Comparing effective electron mass and band gap across crystals that contain sodium

We calculated effective electron mass and band gap for 7 crystals that contain sodium. The method was PW91 and the program was SIESTA 5.4.2. The results are collected in the table below. The atomic positions and cell shapes had already been relaxed with PBE. The present calculations start from those structures. The mean atomic mass is not a calculated result. It follows directly from the formula of each crystal.

| crystal | structure | electron mass (mₑ) | mean atomic mass (u) | band gap (eV) |
|---|---|---|---|---|
| NaLiC2 | C2 | 0.95 | 13.49 | 3.54 |
| NaCrO2 | C2/m | 1.52 | 26.75 | 1.84 |
| NaMnO2 | C2/m | 1.71 | 27.48 | 1.70 |
| NaLaZrTiO6 | P2/m | 0.72 | 39.70 | 1.93 |
| NaScSn2O6 | I-42m | 0.31 | 40.14 | 1.34 |
| KNaLa2Sn4O12 | Pmm2 | 0.18 | 50.34 | 0.99 |
| NaAuO2 | C2/m | 0.68 | 62.99 | 1.06 |

For the effective electron mass, the two ends of the range are NaMnO2 and KNaLa2Sn4O12. NaMnO2 sits at the top with 1.71 mₑ, and KNaLa2Sn4O12 sits at the bottom with 0.18 mₑ. The effective electron mass and the mean atomic mass tend to move in opposite directions. A crystal with a larger effective electron mass usually has a lower mean atomic mass. NaMnO2 and NaLiC2 go against this tendency. NaMnO2 has the larger effective electron mass of the two (1.71 mₑ and 0.95 mₑ), but its mean atomic mass of 27.48 u is higher than that of NaLiC2, which is 13.49 u.

PW91 usually gives band gaps that are smaller than those found by measurement.